Listed below are 11 films with (110) faces. Their minimum direct gap, electron affinity, mean nearest-neighbour distance and surface energy were calculated in GPAW 26.7.0 with PBEsol.

| crystal | crystal structure | film | minimum direct gap (eV) | electron affinity (eV) | mean nearest-neighbour distance (Å) | surface energy (J/m²) |
|---|---|---|---|---|---|---|
| AlP(110) | zinc blende | 5.8 Å | 0.5 | 5.26 | 2.3451 | 1.055 |
| GaAs(110) | zinc blende | 16.0 Å | 0.9 | 4.09 | 2.4534 | 0.689 |
| MgGeP2(110) | I-42d | 4.1 Å | 1.4 | 4.31 | 2.2927 | 0.682 |
| CaTe(110) | rock salt | 4.5 Å | 2.3 | 2.56 | 2.9914 | 0.566 |
| Cd3SeS2(110) | Cmc2_1 | 6.3 Å | 2.0 | 4.06 | 2.4866 | 0.387 |
| ZnTe(110) | zinc blende | 12.9 Å | 1.7 | 3.46 | 2.5914 | 0.343 |
| PbTe(110) | rock salt | 9.1 Å | 0.9 | 3.94 | 3.0324 | 0.321 |
| CdTe(110) | zinc blende | 11.6 Å | 1.3 | 3.93 | 2.7667 | 0.282 |
| HgTe(110) | zinc blende | 6.9 Å | 0.8 | 4.11 | 2.7742 | 0.207 |
| CsCl(110) | rock salt | 9.8 Å | 4.3 | 1.20 | 3.3285 | 0.197 |
| LiI(110) | rock salt | 4.3 Å | 3.8 | 2.13 | 2.6959 | 0.170 |

The highest surface energy belongs to AlP(110) at 1.055 J/m², the lowest surface energy to LiI(110) at 0.170 J/m². Mostly, a crystal with a higher surface energy has a smaller mean nearest-neighbour distance. For PbTe(110) the surface energy is higher than for LiI(110) (0.321 J/m², 0.170 J/m²), but the mean nearest-neighbour distance is larger (3.0324 Å, 2.6959 Å).